Calculated electron affinity and mean nearest-neighbour distance for single layers that contain arsenic

Using CP2K 2026.2 and LDA, the electron affinity and mean nearest-neighbour distance were calculated for 10 single layers that contain arsenic, as listed in the table below.

\begin{tabular}{lrr}
\hline
crystal & electron affinity (eV) & mean nearest-neighbour distance (Å) \\
\hline
BAs & 4.3 & 1.9258 \\
Ga3As2N & 4.6 & 1.9975 \\
AlBAs2 & 3.6 & 2.0359 \\
AsP & 4.0 & 2.2844 \\
SiAs & 3.8 & 2.3378 \\
GeAsSe & 3.7 & 2.3689 \\
As & 3.7 & 2.4613 \\
As2Te2S & 4.0 & 2.7231 \\
BiAs3Te4Se2 & 4.4 & 2.7955 \\
SbAsTe2Se & 4.4 & 2.8241 \\
\hline
\end{tabular}

The mean nearest-neighbour distance ranges from 1.9258 Å for BAs up to 2.8241 Å for SbAsTe2Se. The mean nearest-neighbour distance does not follow the electron affinity in any clear way here.